Below are 10 crystals that contain germanium. For each one, the table gives longitudinal speed of sound, transverse speed of sound and elastic constant C44. The values come from PET-OMAD-S+D3(BJ) calculations in UPET.

| crystal | structure | longitudinal speed of sound (km/s) | transverse speed of sound (km/s) | C44 (GPa) |
|---|---|---|---|---|
| Hf3Ge3N8 | P-6 | 5.0 | 2.19 | 33.5 |
| AlGeP | P3m1 | 6.2 | 3.47 | 36.5 |
| ZnGeSb2 | I-42d | 3.9 | 2.06 | 33.3 |
| In4GeBi2Te | I-42m | 3.0 | 1.41 | 16.2 |
| GeO2 | rutile | 8.1 | 4.52 | 150.7 |
| SiGe5N8 | R-3m | 9.0 | 5.53 | 167.3 |
| Zn2SiGeAs4 | I-4 | 5.0 | 2.80 | 54.0 |
| Si3GeO8 | R-3 | 10.6 | 6.33 | 236.9 |
| Si3Ge3N8 | R-3m | 10.0 | 6.16 | 188.2 |
| GeO2 | P4_2/mnm | 8.0 | 4.43 | 151.3 |

The elastic constant C44 ranges from 16.2 GPa for In4GeBi2Te to 236.9 GPa for Si3GeO8. As a rule, a higher elastic constant C44 comes with a higher transverse speed of sound. The rule is not strict.

Zn2SiGeAs4 and AlGeP are one exception. The elastic constant C44 of Zn2SiGeAs4 is higher (54.0 GPa against 36.5 GPa). But its transverse speed of sound is lower (2.80 km/s against 3.47 km/s). The mean elastic constant C44 is 179.6 GPa for the 3 crystals that contain oxygen, and 75.6 GPa for the others.